# Crystals that contain ruthenium: computed density of states near the Fermi level and formation energy

Below you will find density of states near the Fermi level and formation energy of 10 crystals that contain ruthenium. The numbers come from PBE calculations run in VASP 6.6.1.

| crystal | structure | DOS within 0.2 eV of the Fermi level (states/eV per atom) | formation energy (eV/atom) |
|---|---|---|---|
| Au4Ru | R-3m | 0.677 | 0.200 |
| LuRu5 | P6/mmm | 1.835 | 0.169 |
| VFeRu2 | Heusler | 0.865 | -0.084 |
| Al2NiIrRu | I4mm | 0.981 | -0.235 |
| IrRuGe2 | Pmc2_1 | 0.438 | -0.255 |
| Al6CoNiRu | P3m1 | 0.529 | -0.352 |
| ZrRuSi2 | P4/mmm | 0.546 | -0.403 |
| KLaRu2S6 | P4/mmm | 0.803 | -0.698 |
| TiRu2BiO6 | R3 | 0.521 | -1.383 |
| K2RuMoO6 | P4/mmm | 0.348 | -1.669 |

In most cases a higher density of states near the Fermi level goes along with a higher formation energy. Al2NiIrRu and Au4Ru are a case where it does not hold. Al2NiIrRu has 0.981 states/eV per atom for density of states near the Fermi level and Au4Ru has 0.677 states/eV per atom, yet the formation energy of Al2NiIrRu is lower, at -0.235 eV/atom against 0.200 eV/atom.